# Calculated values of ionisation energy, electron affinity and band gap for films with (110) faces

The following table holds the ionisation energy, electron affinity and band gap of 9 films with (110) faces. Each value was obtained from an HSE06@PBE calculation in GPAW 26.7.0. The structures used here come from an earlier relaxation with PBEsol.

```
crystal       crystal structure                    film  ionisation energy (eV)  electron affinity (eV)  band gap (eV)
InAlSb2(110)              I-42d                   6.7 Å                    5.03                    4.45           0.58
MgSiAs2(110)              I-42d                   6.3 Å                    5.47                    4.53           0.94
PtI2(110)                P2_1/c                  10.3 Å                    5.73                    4.75           0.99
RbCl(110)             CsCl type                  13.7 Å                    6.49                    0.93           5.56
CdS(110)            zinc blende                  14.4 Å                    6.62                    4.27           2.35
GaN(110)            zinc blende                  20.7 Å                    6.62                    3.81           2.82
CdO(110)                      –  9 Å, Cd at the surface                    6.84                    5.45           1.39
ZnCl2(110)                I-42d                   7.8 Å                    8.77                    3.41           5.36
HfSiO4(110)            I4_1/amd                   4.7 Å                    9.12                    3.33           5.79
```

On the whole, the crystals with the larger band gap are also those with the higher ionisation energy. RbCl(110) and CdO(110) form an exception. The band gap of RbCl(110) (5.56 eV) is larger than that of CdO(110) (1.39 eV). Even so, the ionisation energy of RbCl(110) (6.49 eV) is lower than that of CdO(110) (6.84 eV). At 9.12 eV, the ionisation energy of HfSiO4(110) is the highest in the table. At the other end stands InAlSb2(110), with 5.03 eV.